Calculated mean nearest-neighbour distance and surface energy of films that contain aluminium

The 6 films that contain aluminium considered here were each calculated with PET-MAD-S 1.6, using UPET 0.3.1, and their mean nearest-neighbour distance and surface energy are collected in the table.

```
crystal	crystal structure	film	mean nearest-neighbour distance (Å)	surface energy (J/m²)
AlRh(110)	CsCl type	8.5 Å	2.537	2.08
Ti4Al5Ag(110)	P4/mmm	8.0 Å	2.768	1.72
TiAl2(001)	I4_1/amd	18.1 Å	2.726	1.68
AlInTeC(11-20)	R3m	7.7 Å	2.152	0.75
AlIn2As3(100)	Imm2	4.2 Å	2.470	0.54
AlAgSe2(110)	I-42d	8.5 Å	2.411	0.43
```

AlRh(110) shows the highest surface energy in the set, 2.08 J/m², while the lowest surface energy, 0.43 J/m², is found for AlAgSe2(110). The data suggest a general tendency: where the surface energy is higher, the mean nearest-neighbour distance is usually larger too. An exception is AlRh(110). Its surface energy (2.08 J/m²) is higher than that of Ti4Al5Ag(110) (1.72 J/m²), yet its mean nearest-neighbour distance, 2.537 Å, is smaller than the 2.768 Å of Ti4Al5Ag(110).